This table records the density of states near the Fermi level and work function obtained for 8 films that contain nickel. All values were calculated with rev-vdW-DF2 in CP2K. Structural relaxation had been done earlier with PBEsol, and those structures were used as input.

| crystal | crystal structure | film | DOS within 0.2 eV of the Fermi level (states/eV per atom) | work function (eV) |
|---|---|---|---|---|
| NiSi2(111) | fluorite | 15.6 Å | 0.32 | 4.831 |
| CoNiSi4(11-20) | R-3m | 7.5 Å | 0.39 | 5.078 |
| Al3Ni2Pt(100) | Cmmm | 8.3 Å | 0.44 | 5.045 |
| NiPdSi4(11-20) | R-3m | 5.9 Å | 0.46 | 5.058 |
| Al3Ni(010) | C2/m | 6.9 Å | 0.48 | 4.393 |
| YNi2B2C(100) | I4/mmm | 5.3 Å | 0.52 | 4.331 |
| CoNiRuGe6(110) | Imm2 | 9.8 Å | 0.61 | 4.529 |
| Sc5NiAg4(110) | – | 9 Å, Ag at the surface | 0.99 | 3.667 |

- The highest density of states near the Fermi level was found for Sc5NiAg4(110), at 0.99 states/eV per atom. The lowest density of states near the Fermi level belonged to NiSi2(111), at 0.32 states/eV per atom.
- As a tendency, the density of states near the Fermi level was lower for crystals with a larger work function.
- NiPdSi4(11-20) and NiSi2(111) did not follow this tendency. NiPdSi4(11-20) had the larger work function of the two (5.058 eV against 4.831 eV), but its density of states near the Fermi level of 0.46 states/eV per atom was higher than the 0.32 states/eV per atom of NiSi2(111).